**Calculated ionisation energy, band gap and electron affinity of films that contain titanium**

To get a feel for how such data can be read, we start from a table of 9 films that contain titanium. Their ionisation energy, band gap and electron affinity were calculated with LDA in SIESTA. For these calculations we started from crystal structures that had been relaxed with PBEsol.

```
crystal,crystal structure,film,ionisation energy (eV),band gap (eV),electron affinity (eV)
ZrTiO4(001),P2/c,10.2 Å,6.2,2.22,3.95
TiPdSi2(010),Pmc2_1,4.8 Å,4.8,0.17,4.61
BaTiAg2Se4(001),I222,8.4 Å,5.6,1.08,4.53
TiGeO4(001),I4_1/a,5.1 Å,7.6,2.76,4.85
TiSiC2(11-20),R3m,9.5 Å,4.2,0.72,3.50
HfTiC2(10-10),R-3m,3.6 Å,3.9,0.40,3.54
HfTiSe4(110),I4_1/amd,12.5 Å,6.1,0.72,5.34
TiZnO3(0001),R-3,18.4 Å,6.6,3.12,3.52
HfTiO4(110),I4_1/amd,9.5 Å,7.6,3.10,4.55
```

A similar ionisation energy does not guarantee a similar band gap, as ZrTiO4(001) and HfTiSe4(110) show. With 6.2 eV and 6.1 eV, their ionisation energy hardly differs, but the band gap is 2.22 eV and 0.72 eV respectively. There is a clear trend between the ionisation energy and the band gap. On the whole, the crystals with a higher ionisation energy also show a larger band gap.

We should not expect the rule to hold for every pair. For TiGeO4(001) and TiZnO3(0001), the ionisation energy values are 7.6 eV and 6.6 eV, so TiGeO4(001) has the higher one, but the band gap values are 2.76 eV and 3.12 eV, and the band gap of TiGeO4(001) is smaller. If we separate the crystals that contain oxygen from the others, we find a mean ionisation energy of 7.0 eV for these 4 and 4.9 eV for the remaining ones.